**Calculated surface energy, ionisation energy and mean nearest-neighbour distance for films with (110) faces**

Calculations with PBEsol in VASP 6.6.1 gave surface energy, ionisation energy and mean nearest-neighbour distance for 9 films with (110) faces, as tabulated below.

| crystal | crystal structure | film | surface energy (J/m²) | ionisation energy (eV) | mean nearest-neighbour distance (Å) |
|---|---|---|---|---|---|
| TiCoBi(110) | half-Heusler | 6.3 Å | 1.67 | 4.18 | 2.4711 |
| NaC(110) | I4_1/acd | 11.8 Å | 0.46 | 4.93 | 1.8990 |
| SnS(110) | Pnma | 7.5 Å | 0.36 | 5.16 | 2.6016 |
| ZnO(110) | rock salt | 15.1 Å | 1.62 | 5.17 | 2.0811 |
| GaP(110) | zinc blende | 9.6 Å | 0.89 | 5.31 | 2.3344 |
| LiI(110) | rock salt | 6.3 Å | 0.27 | 5.49 | 2.8695 |
| CdS(110) | zinc blende | 10.3 Å | 0.43 | 5.95 | 2.4843 |
| NaCl(110) | rock salt | 5.9 Å | 0.37 | 6.06 | 2.7521 |
| Li2ClF(110) | P4/mmm | 21.2 Å | -0.26 | 7.42 | 2.1137 |

Ionisation energy is highest for Li2ClF(110) (7.42 eV) and lowest for TiCoBi(110) (4.18 eV). The table shows a tendency for ionisation energy to be lower where surface energy is higher. The tendency does not hold for ZnO(110) and NaC(110). With surface energy values of 1.62 J/m² and 0.46 J/m², the ionisation energy of ZnO(110) is higher: 5.17 eV against 4.93 eV.